### Table of formation energy, mean nearest-neighbour distance, density and minimum direct gap for crystals that contain silicon

For 9 crystals that contain silicon, we calculated the formation energy, mean nearest-neighbour distance, density and minimum direct gap with vdW-DF-C09, using SIESTA 5.4.2. The results are collected in the table.

```
crystal        structure  formation energy (eV/atom)  mean nearest-neighbour distance (Å)  density (g/cm³)  minimum direct gap (eV)
RuSi               P2_13                       -0.65                               2.3975             8.16                      0.3
InSi2SbO8          I-4m2                       -2.02                               1.7316             5.26                      0.6
Zr2SiGeO8           C2/m                       -2.94                               1.8843             5.25                      1.1
Mg2Si       antifluorite                       -0.16                               2.7585             1.97                      1.9
BaNa2SiSe4         I-42m                       -1.26                               2.5662             3.98                      2.4
Si3N4              Fd-3m                       -1.39                               1.8185             3.94                      3.3
SiC               P6_3mc                       -0.26                               1.9001             3.14                      3.3
Si3N4              I-43d                       -1.35                               1.7580             3.41                      4.1
CaSiF6             Fm-3m                       -3.69                               1.7786             2.48                      7.4
```

On the whole, the formation energy rises with the mean nearest-neighbour distance: where the mean nearest-neighbour distance is larger, the formation energy is mostly higher too. One exception is Zr2SiGeO8, whose mean nearest-neighbour distance of 1.8843 Å is larger than the 1.7580 Å of Si3N4 (I-43d), whilst its formation energy, -2.94 eV/atom, is lower than -1.35 eV/atom. A close mean nearest-neighbour distance does not mean a close formation energy. For Si3N4 (I-43d), the mean nearest-neighbour distance is 1.7580 Å and the formation energy -1.35 eV/atom, for CaSiF6 the mean nearest-neighbour distance is 1.7786 Å and the formation energy -3.69 eV/atom. The calculations say nothing about whether each of these crystals can be made. Some of them have so far existed only on paper.